I calculated the refractive index, elastic constant C13 and effective electron mass of 8 crystals that contain magnesium with LDA, using VASP 6.6.1, and the values are collected below.

```
crystal,structure,long-wavelength refractive index,C13 (GPa),electron mass (mₑ)
MgO,P4_2/mnm,1.705,108.85,0.36
MgZnGe2O6,R3,1.981,104.43,0.30
MgZnSi2O6,R3,1.855,100.41,0.41
Mg2ZnO3,P-3m1,1.903,100.23,0.33
MgSnO3,R-3,1.951,95.37,0.30
Ca2MgO3,P-3m1,1.937,78.76,0.63
MgZnSe2,P3m1,2.454,40.15,0.13
Mg3ZnSe4,P3m1,2.318,37.95,0.15
```

- At the top of the range in elastic constant C13 is MgO with 108.85 GPa, at the bottom Mg3ZnSe4 with 37.95 GPa.
- The refractive index and the elastic constant C13 tend to run against each other: a higher refractive index mostly comes with a lower elastic constant C13.
- Compared with Mg2ZnO3, MgZnGe2O6 has a higher refractive index (1.981 against 1.903) and still an elastic constant C13 that is higher (104.43 GPa against 100.23 GPa).